### Calculated ionisation energy and electron affinity for films that contain sulfur

The ionisation energy and electron affinity of 7 films that contain sulfur were calculated with PBE, using GPAW with local orbitals, and are given in the table. All structures had been relaxed with PBEsol before these calculations.

```
crystal         crystal structure                    film  ionisation energy (eV)  electron affinity (eV)
NaBiS2(11-20)                   –  8 Å, Bi at the surface                   4.783                     3.0
NaBiSeS(11-20)                R3m                   8.2 Å                   4.816                     3.1
Al2CS(11-20)                  R3m                   6.8 Å                   4.062                     3.9
CuInS2(110)                 I-42d                   5.8 Å                   5.001                     4.0
HgS(11-20)               wurtzite                   8.3 Å                   5.704                     4.7
VBS4(100)                     I-4                   5.1 Å                   5.690                     5.3
TiS2(110)                   I-42d                   7.6 Å                   6.558                     5.4
```

The electron affinity of TiS2(110), 5.4 eV, is the largest in the table. That of NaBiS2(11-20), 3.0 eV, is the smallest. On the whole, electron affinity follows ionisation energy: the higher the ionisation energy, the larger the electron affinity, with exceptions. NaBiS2(11-20) and Al2CS(11-20) go against this: NaBiS2(11-20) has the higher ionisation energy (4.783 eV against 4.062 eV) but the smaller electron affinity (3.0 eV against 3.9 eV).